The following table reports calculated minimum optical phonon frequency, density and maximum zone-centre phonon frequency without LO shift for 6 crystals that contain sulfur. The calculations were made with MACE-MPA-0, and MACE was used throughout.

| crystal | min. optical phonon at Γ (cm⁻¹) | density (g/cm³) | max. phonon at Γ, no LO shift (cm⁻¹) |
|---|---|---|---|
| ZrHfTi2S8 (P422) | -93.48 | 4.4 | 331.5 |
| MoSnS4 (Cmmm) | -65.44 | 4.4 | 331.3 |
| NbPtSe2S2 (Imm2) | 48.68 | 6.5 | 352.1 |
| Mn4CdP4S (I4/mmm) | -99.56 | 4.5 | 368.7 |
| Cd2Hg2TeS3 (P3m1) | 22.58 | 6.0 | 255.8 |
| Ta5NbV2S12 (P321) | 57.58 | 7.0 | 384.1 |

The minimum optical phonon frequency ranges from -99.56 cm⁻¹ for Mn4CdP4S to 57.58 cm⁻¹ for Ta5NbV2S12. The minimum optical phonon frequency generally increases with the density. Where the density is higher, the minimum optical phonon frequency is for the most part higher too. Compare Mn4CdP4S and MoSnS4: the density is higher for Mn4CdP4S (4.5 g/cm³ against 4.4 g/cm³), whereas the minimum optical phonon frequency of Mn4CdP4S is lower (-99.56 cm⁻¹ against -65.44 cm⁻¹). This does not follow the tendency. Negative values in the phonon table are to be read as imaginary frequencies, and their presence shows that the structure, in this form, is not stable. The present calculations say nothing about whether each of these crystals can be made, and a number of them remain hypothetical.